We compute the density and volume per atom of 9 crystals of three elements with PBE, using VASP, and collect the results in the table below. The mean atomic mass column reflects the composition only and is not a result of the calculations.

```
crystal,structure,density (g/cm³),mean atomic mass (u),volume per atom (Å³)
ReSbN,P4/nmm,10.6,107.33,16.87
CdPb3Te2,P-62m,7.1,164.87,38.49
Ta3NbAl16,P1,5.4,53.37,16.44
ZnInP,P1,5.1,70.39,22.96
Mn2Al2Cu,P-6m2,4.9,45.48,15.54
KSiSe3,I4/mcm,4.1,60.82,24.77
Ti2TaSi3,P4/mmm,3.7,60.16,27.01
TiBrF3,I4/mcm,3.3,36.95,18.80
TiBe14Al5,P1,2.4,15.45,10.92
```

With 38.49 Å³, CdPb3Te2 reaches the largest volume per atom of the set. TiBe14Al5 marks the other end with 10.92 Å³. The mean atomic mass and the volume per atom follow a common trend: where the mean atomic mass is higher, the volume per atom is usually larger too. Compared with Ti2TaSi3, ReSbN has a higher mean atomic mass (107.33 u against 60.16 u), yet a smaller volume per atom (16.87 Å³ against 27.01 Å³), contrary to the trend.